Data set of work function, mean nearest-neighbour distance and density of states near the Fermi level for films that contain tantalum

The table below contains 9 films that contain tantalum. For each of them it gives the work function, mean nearest-neighbour distance and density of states near the Fermi level, which were calculated with PBEsol using GPAW.

```
crystal	crystal structure	film	work function (eV)	mean nearest-neighbour distance (Å)	DOS within 0.2 eV of the Fermi level (states/eV per atom)
TiTa(100)	Cmmm	6.5 Å	3.59	2.727	1.383
TaW(100)	Cmmm	12.8 Å	4.08	2.704	0.985
TaWMo(001)	–	14 Å, Mo at the surface	4.57	2.698	0.625
Ta2Mo5(001)	–	11 Å, Ta at the surface	4.14	2.692	0.972
TiTaMo2(010)	–	9 Å, Ta at the surface	4.90	2.644	0.989
TaGe2(0001)	–	11 Å, Ge at the surface	4.40	2.605	0.711
Ta3Ga2(100)	–	10 Å, Ga at the surface	4.45	2.597	0.665
TaWSi4(110)	–	9 Å, Ta at the surface	3.94	2.580	0.660
TaP(11-20)	WC type	11.5 Å	4.22	2.491	0.435
```

The highest density of states near the Fermi level in the table belongs to TiTa(100), at 1.383 states/eV per atom. The lowest belongs to TaP(11-20), at 0.435 states/eV per atom. As a general tendency, the density of states near the Fermi level is higher where the mean nearest-neighbour distance is larger. TaWMo(001) and TaGe2(0001) go against this tendency. The mean nearest-neighbour distance of TaWMo(001) (2.698 Å) is larger than that of TaGe2(0001) (2.605 Å), yet its density of states near the Fermi level (0.625 states/eV per atom) is lower than the density of states near the Fermi level of TaGe2(0001) (0.711 states/eV per atom).